Calculations with PBE in CP2K provide the work function, density of states near the Fermi level and surface energy of 20 films with (101) faces, which are set out in the table below.

| crystal | crystal structure | film | work function (eV) | DOS within 0.2 eV of the Fermi level (states/eV per atom) | surface energy (J/m²) |
|---|---|---|---|---|---|
| LaRu2Si2(101) | I4/mmm | 7.8 Å | 4.7 | 0.79 | 2.0 |
| Ta2Co(101) | I4/mcm | 3.9 Å | 4.2 | 1.29 | 2.8 |
| MoGe2(101) | I4/mmm | 6.2 Å | 4.8 | 0.76 | 1.6 |
| HfWO4(101) | P4/mmm | 5.8 Å | 4.0 | 0.68 | 1.0 |
| Al4CuPt(101) | P4/mmm | 10.1 Å | 4.0 | 0.40 | 1.2 |
| CrSb2(101) | I4/mcm | 6.5 Å | 4.5 | 0.69 | 0.5 |
| TiAl(101) | P4/mmm | 13.9 Å | 4.5 | 1.11 | 1.7 |
| TiH2(101) | I4/mmm | 12.7 Å | 4.2 | 0.52 | 1.3 |
| LaCo2Ge2(101) | I4/mmm | 11.4 Å | 4.2 | 0.89 | 1.4 |
| Zr2Zn(101) | I4/mmm | 15.8 Å | 3.4 | 1.08 | 1.7 |
| PtRh(101) | P4/mmm | 15.8 Å | 5.5 | 1.91 | 1.8 |
| Hf2Ga(101) | I4/mcm | 10.4 Å | 3.7 | 0.93 | 1.8 |
| CoPtSi4(101) | P4/mmm | 6.4 Å | 4.9 | 0.22 | 1.0 |
| NiW2(101) | I4/mmm | 8.9 Å | 3.9 | 0.84 | 2.9 |
| Pt2Si(101) | I4/mmm | 9.9 Å | 5.1 | 0.30 | 1.3 |
| Ta2Ni(101) | I4/mcm | 9.6 Å | 4.3 | 1.09 | 2.8 |
| BaCr2As2(101) | I4/mmm | 7.8 Å | 3.8 | 0.54 | 0.8 |
| AlIn(101) | P4/mmm | 10.3 Å | 3.9 | 0.47 | 0.4 |
| La2InCu2(101) | P4/mbm | 5.3 Å | 2.7 | 0.88 | 0.9 |
| Ta2Si(101) | I4/mcm | 5.9 Å | 4.0 | 0.89 | 2.6 |

Looking across the table, the density of states near the Fermi level is mostly higher where the surface energy is higher, even if this does not hold for every pair of crystals. An exception can be seen in NiW2(101) compared with TiAl(101), since NiW2(101) has a higher surface energy (2.9 J/m² as opposed to 1.7 J/m²) but a lower density of states near the Fermi level (0.84 states/eV per atom as opposed to 1.11 states/eV per atom). Of all the crystals listed, PtRh(101) shows the highest density of states near the Fermi level (1.91 states/eV per atom), while the lowest density of states near the Fermi level belongs to CoPtSi4(101) (0.22 states/eV per atom).